This table gives the densities of states near the Fermi level of 9 crystals that contain tin as calculated with LAK in VASP. Before these calculations, the crystal structures had been relaxed with PBE+D3(BJ). The column of mean atomic mass comes from the formula, not from the calculations.

| crystal | structure | mean atomic mass (u) | DOS within 0.2 eV of the Fermi level (states/eV per atom) |
|---|---|---|---|
| Al2SnPbO6 | P-3m1 | 47.59 | 0.1 |
| ReSnS4 | P-6m2 | 72.19 | 0.3 |
| TaSnSeS3 | P3m1 | 79.14 | 0.4 |
| ReSnSe3S | P3m1 | 95.65 | 0.4 |
| TiSnTe4 | P3m1 | 112.83 | 0.4 |
| Sn2Te3Se | P3m1 | 116.53 | 0.5 |
| NbSnTe4 | P3m1 | 120.34 | 0.7 |
| TaSnTe4 | P3m1 | 135.01 | 0.6 |
| Pt2SnTe6 | P-3m1 | 141.61 | 0.4 |

In most pairs of crystals, the one with the higher mean atomic mass also has the higher density of states near the Fermi level. The tendency does not hold for Pt2SnTe6 compared with Sn2Te3Se. With 141.61 u its mean atomic mass is higher than the 116.53 u of Sn2Te3Se, while its density of states near the Fermi level of 0.4 states/eV per atom is lower than 0.5 states/eV per atom. In the density of states near the Fermi level column, the top value is found for NbSnTe4 and the bottom value for Al2SnPbO6, 0.7 states/eV per atom and 0.1 states/eV per atom respectively.